### Table of band gaps for crystals that contain oxygen

Calculations with PW91 in GPAW gave band gaps for 15 crystals that contain oxygen. The table collects the results. Before these calculations, all structures were relaxed with LDA. The mean atomic mass is taken from the formula, not from the calculations.

<table>
<tr><th>crystal</th><th>mean atomic mass (u)</th><th>band gap (eV)</th></tr>
<tr><td>AlInO3 (cubic perovskite)</td><td>37.96</td><td>0.00</td></tr>
<tr><td>AlGaO3 (cubic perovskite)</td><td>28.94</td><td>0.00</td></tr>
<tr><td>SiPbO4 (Pmn2_1)</td><td>49.88</td><td>0.53</td></tr>
<tr><td>Zn4CdSnO6 (R3)</td><td>49.05</td><td>1.61</td></tr>
<tr><td>GeO2 (rutile)</td><td>34.88</td><td>1.87</td></tr>
<tr><td>Ba2HfTiO6 (P4mm)</td><td>59.70</td><td>2.56</td></tr>
<tr><td>Li8SnO6 (P6_3cm)</td><td>18.01</td><td>2.59</td></tr>
<tr><td>ZrTi3O8 (Pm)</td><td>30.23</td><td>3.07</td></tr>
<tr><td>Ta2O5 (Cm)</td><td>63.13</td><td>3.20</td></tr>
<tr><td>ZrO2 (fluorite)</td><td>41.07</td><td>3.27</td></tr>
<tr><td>ZrHf2TiO8 (Pm)</td><td>52.01</td><td>3.55</td></tr>
<tr><td>GeO2 (P4_12_12)</td><td>34.88</td><td>3.59</td></tr>
<tr><td>ZrO2 (P4_2/nmc)</td><td>41.07</td><td>3.85</td></tr>
<tr><td>HfO2 (fluorite)</td><td>70.16</td><td>3.92</td></tr>
<tr><td>Si3GeO8 (C2/m)</td><td>23.74</td><td>4.17</td></tr>
</table>

Compare ZrO2 (P4_2/nmc) and HfO2. Their band gap is almost equal: 3.85 eV and 3.92 eV. Their mean atomic mass is not: 41.07 u and 70.16 u. Sorting the table by the band gap does not bring the mean atomic masses into any clear order. The 4 crystals that contain zirconium have a mean band gap of 3.44 eV. For the others the mean is 2.19 eV.